Each row gives the effective hole mass, minimum direct gap and effective electron mass of one of 11 crystals of three elements, as calculated with r2SCAN+D3(BJ) in VASP. Relaxation of the structures was done first, with PBE+D3(BJ).

```
crystal   structure  hole mass (mₑ)  minimum direct gap (eV)  electron mass (mₑ)
CdSn3O4        P4mm            0.92                      1.4                0.93
ZnSn3O4        P4mm            0.86                      1.9                0.50
ZnSn3O4        Pmm2            0.63                      1.9                0.47
ZnPb3O4        P4mm            1.72                      2.0                0.46
SbSBr          Pnma            0.69                      2.1                0.40
CaPb2I6        P3m1            0.94                      2.7                0.37
SnPb3I8        P2/m            1.14                      2.3                0.36
Mg3ZnO4        P4mm            0.75                      1.9                0.34
Zn2AsI          R3m            0.18                      0.8                0.15
GaIn3Se4       P3m1            0.21                      0.7                0.11
In4Se3S         R3m            0.18                      0.6                0.10
```

Of all entries, CaPb2I6 has the largest minimum direct gap, at 2.7 eV, and In4Se3S the smallest, at 0.6 eV. Minimum direct gap and effective hole mass tend to rise together in this table. SbSBr and CdSn3O4 do not fit. The minimum direct gap is larger for SbSBr (2.1 eV against 1.4 eV), while the effective hole mass of SbSBr is smaller (0.69 mₑ against 0.92 mₑ). Mean minimum direct gap: 2.3 eV for the 3 crystals that contain lead, 1.4 eV for the rest.